Calculations with AM05 in SIESTA 5.4.2 supplied the effective hole mass, mean nearest-neighbour distance and minimum direct gap shown here for 6 crystals that contain strontium. The mean atomic mass needs no calculation beyond the formula itself.

```
crystal	structure	hole mass (mₑ)	mean atomic mass (u)	mean nearest-neighbour distance (Å)	minimum direct gap (eV)
SrTe	rock salt	0.33	107.6	3.32	2.785
BaSrH4	P4/mmm	0.32	38.2	2.60	0.995
SrScCuS3	Cmcm	0.54	48.7	2.46	1.096
BaSr2Hf3O9	P4/mmm	1.27	66.1	2.22	3.848
BaSr2Hf3O9	P-3m1	1.22	66.1	2.22	3.809
Ba3SrTa2O9	P-3m1	1.72	67.0	2.17	3.462
```

Mean nearest-neighbour distance and effective hole mass tend to move in opposite directions here: where the mean nearest-neighbour distance is larger, the effective hole mass is usually smaller. SrTe and BaSrH4 run against this tendency: SrTe has the larger mean nearest-neighbour distance of the two (3.32 Å against 2.60 Å), yet its effective hole mass is larger (0.33 mₑ against 0.32 mₑ). SrTe has the largest mean nearest-neighbour distance in the table, at 3.32 Å, and Ba3SrTa2O9 the smallest, at 2.17 Å.